We calculate the volume per atom and density of 17 crystals with the zinc-blende structure with BLYP+D3(BJ), running VASP 6.6.1, and collect the results in this table. The mean atomic mass does not come from the calculations. It follows directly from the formula.

| crystal | mean atomic mass (u) | volume per atom (Å³) | density (g/cm³) |
|---|---|---|---|
| AlN | 20.49 | 10.35 | 3.29 |
| BP | 20.89 | 11.42 | 3.04 |
| MgO | 20.15 | 11.70 | 2.86 |
| BAs | 42.87 | 13.65 | 5.21 |
| HfN | 96.25 | 14.60 | 10.95 |
| YN | 51.46 | 18.04 | 4.74 |
| ZnS | 48.72 | 19.55 | 4.14 |
| GaP | 50.35 | 20.29 | 4.12 |
| MgS | 28.18 | 21.75 | 2.15 |
| GaAs | 72.32 | 23.02 | 5.22 |
| InP | 72.90 | 25.81 | 4.69 |
| InAs | 94.87 | 28.76 | 5.48 |
| GaSb | 95.74 | 28.93 | 5.50 |
| CaSe | 59.52 | 33.90 | 2.92 |
| CdTe | 120.00 | 34.72 | 5.74 |
| HgTe | 164.09 | 35.64 | 7.65 |
| NdTe | 135.92 | 46.56 | 4.85 |

MgS shows the lowest density (2.15 g/cm³), while HfN shows the highest (10.95 g/cm³). Crystals with a higher mean atomic mass mostly have a higher density as well.

CaSe breaks the pattern relative to BAs. Its mean atomic mass is higher (59.52 u against 42.87 u), while its density is lower (2.92 g/cm³ against 5.21 g/cm³). The atoms of CaSe occupy 33.90 Å³ each, compared with 13.65 Å³ for BAs. This larger volume per atom outweighs the heavier atoms and makes CaSe the less dense of the two. The density climbs at each step of the series GaP 4.12 g/cm³, GaAs 5.22 g/cm³, GaSb 5.50 g/cm³, in which one element descends its group. The mean atomic mass hardly separates HfN (96.25 u) from GaSb (95.74 u), yet their densities differ clearly, at 10.95 g/cm³ and 5.50 g/cm³.